For 13 films that contain arsenic, the minimum direct gap, ionisation energy and electron affinity were calculated with LDA using VASP, and the results are collected in the table below. Structural relaxation was done beforehand, with PBEsol.

```
crystal          crystal structure    film  minimum direct gap (eV)  ionisation energy (eV)  electron affinity (eV)
NaAsF6(001)                  Fm-3m   4.0 Å                    5.300                   9.755                     4.5
Al5As4P(100)                  Imm2   4.0 Å                    1.960                   5.891                     4.0
Al3AsP2(11-20)                P3m1   7.8 Å                    1.364                   5.780                     4.6
Al2AsP(11-20)                  R3m  11.8 Å                    1.433                   5.670                     4.7
Al6As5P(010)                    Cm  12.0 Å                    1.467                   5.578                     4.6
Al2In3As5(100)                Imm2   6.3 Å                    0.625                   5.358                     4.9
LiAsSe2(110)                  C2/m  10.8 Å                    0.479                   5.303                     4.8
Ir2SbAsS2(001)                P2_1  17.7 Å                    0.553                   5.196                     4.8
AlIn2As3(010)                 Imm2   6.3 Å                    0.879                   5.194                     4.8
CdGeAs2(110)                 I-42d   8.4 Å                    0.773                   5.163                     4.7
AsP(11-20)                     R3m   9.1 Å                    0.149                   5.157                     5.0
AlInSbAs(11-20)                R3m   8.6 Å                    1.025                   5.127                     4.3
GaIn2As3(100)                I-4m2   8.4 Å                    0.748                   5.053                     4.3
```

At the top of the range for ionisation energy is NaAsF6(001), with 9.755 eV. At the bottom is GaIn2As3(100), with 5.053 eV. If the crystals are compared in pairs, the one with the higher ionisation energy usually also has the larger minimum direct gap. LiAsSe2(110) and AlInSbAs(11-20) go against this tendency. The ionisation energy is higher for LiAsSe2(110) (5.303 eV) than for AlInSbAs(11-20) (5.127 eV), whereas the minimum direct gap of LiAsSe2(110), 0.479 eV, is smaller than that of AlInSbAs(11-20), 1.025 eV.